# Zinc vacancies: defect formation energy and outward shift of the neighbours

In the unnamed code, with r2SCAN, the defect formation energy and outward shift of the neighbours were calculated for 10 zinc vacancies, and the table reports the results.

| crystal | crystal structure | defect | defect formation energy (eV) | mean outward shift of neighbours (Å) |
|---|---|---|---|---|
| Zn2InCuSe4 | I-42m | Zn vacancy, cell of 31 atoms | 2.6 | -0.106 |
| ZnSe | R3m | Zn vacancy (site 2 of 4), cell of 31 atoms | 2.0 | -0.075 |
| ZnCuS2 | P-4m2 | Zn vacancy, cell of 31 atoms | 3.6 | -0.057 |
| La2MgZn3Al4 | P-4m2 | Zn vacancy (4-fold site), cell of 29 atoms | 2.3 | 0.026 |
| MgZn3O4 | P3m1 | Zn vacancy (site 1 of 3), cell of 31 atoms | 6.2 | 0.175 |
| MgZnO2 | Cm | Zn vacancy (site 1 of 4), cell of 31 atoms | 6.3 | 0.213 |
| ZnN6 | C2 | Zn vacancy, cell of 27 atoms | 5.0 | 0.231 |
| MgZn2O3 | Pmm2 | Zn vacancy (site 1 of 3), cell of 23 atoms | 6.2 | 0.237 |
| MgZn5O6 | Cm | Zn vacancy (site 2 of 5), cell of 35 atoms | 6.2 | 0.280 |
| ZnCdO2 | Cm | Zn vacancy, +3% biaxial strain in the (10-10) plane, cell of 35 atoms | 5.8 | 0.487 |

Taken over the whole table, a larger outward shift of the neighbours is mostly found together with a higher defect formation energy. The tendency does not hold for the Zn vacancy in MgZnO2 and the Zn vacancy in ZnCdO2. Of the two, the Zn vacancy in MgZnO2 has the higher defect formation energy (6.3 eV against 5.8 eV), while its outward shift of the neighbours is smaller: 0.213 Å against 0.487 Å.

Also at odds with the tendency are the Zn vacancy in MgZn3O4 and the Zn vacancy in ZnN6. With 6.2 eV against 5.0 eV, the Zn vacancy in MgZn3O4 has the higher defect formation energy, while its outward shift of the neighbours is smaller (0.175 Å compared with 0.231 Å for the Zn vacancy in ZnN6). On average, the defect formation energy is 6.1 eV for the 5 crystals that contain oxygen and 3.1 eV for the rest. Among these crystals, the Zn vacancy in MgZnO2 has the highest defect formation energy, at 6.3 eV, while the Zn vacancy in ZnSe has the lowest, at 2.0 eV. Here every defect is neutral, and atoms are exchanged with the pure elements when the energies are computed.